### Change in volume per atom and distance to the site's neighbours of point defects in crystals that contain zirconium

The table lists change in volume per atom and distance to the site's neighbours for 7 point defects in crystals that contain zirconium, calculated with PET-MAD-S 1.6 in UPET.

```
crystal    crystal structure                                           defect  change in volume (%)  mean distance to neighbours (Å)
Zr2Fe                 I4/mcm                       Al-doped, cell of 24 atoms                 1.924                             2.83
ZrSO                  P4/nmm                       Sc-doped, cell of 24 atoms                -0.162                             2.18
Zr4Co7Ge6              Im-3m                                         12.5% Hf                -0.234                             2.78
ZrV2                I4_1/amd  25% Hf, −1.2% biaxial strain in the (001) plane                -0.269                             3.05
Zr5AgSb3            P6_3/mcm                                           10% Hf                -0.321                             3.23
ZrHfSeC                  R3m  25% P, −2.4% biaxial strain in the (0001) plane                -1.384                             2.72
ZrHfC                 Pmn2_1                       Ta-doped, cell of 24 atoms                -1.428                             2.20
```

In this set, the change in volume per atom does not follow the distance to the site's neighbours in any clear way. The largest change in volume per atom is found for Al-doped Zr2Fe and the smallest change in volume per atom for Ta-doped ZrHfC, at 1.924 % and -1.428 %.